**Calculated degree of spin polarisation near the Fermi level, lattice parameter a and density of crystals of space group P6/mmm**

The 12 crystals of space group P6/mmm in the table are listed with their degree of spin polarisation near the Fermi level, lattice parameter a and density. These were obtained from calculations with PBEsol in Quantum ESPRESSO 7.5. The column of mean atomic mass is derived from the formula and is not a result of the calculations.

```
crystal  degree of spin polarisation (%)  a (Å)  mean atomic mass (u)  density (g/cm³)
YRu3Pb2                            10.66  5.705                134.42             11.2
YRu3Sn2                             5.79  5.644                104.92              9.2
YIn2Ru3                            19.93  5.482                103.63              9.2
CoSb                               18.44  5.304                 90.35              9.1
FeSn                               22.18  5.217                 87.28              8.4
CdCo                               53.33  5.047                 85.67              8.6
LaCo5                              80.45  4.943                 72.26              8.7
YCo5                               78.32  4.834                 63.93              8.1
TiGa2                              26.47  4.257                 62.44              6.8
Ni                                 80.97  3.927                 58.69              9.2
ScCo5                              76.50  4.689                 56.60              7.6
CrP2                               41.79  4.165                 37.98              5.0
```

The lattice parameter a tends to fall as the degree of spin polarisation near the Fermi level rises. LaCo5 and CrP2 run against this tendency. LaCo5 has the higher degree of spin polarisation near the Fermi level, 80.45 % against 41.79 %, but its lattice parameter a, 4.943 Å, is larger than the 4.165 Å of CrP2. Another counterexample: the degree of spin polarisation near the Fermi level is higher for CdCo (53.33 %) than for TiGa2 (26.47 %), whereas the lattice parameter a is larger for CdCo (5.047 Å) than for TiGa2 (4.257 Å). Of the crystals in the table, 3 contain ruthenium. Their mean degree of spin polarisation near the Fermi level is 12.13 %, against 53.16 % for the remaining ones.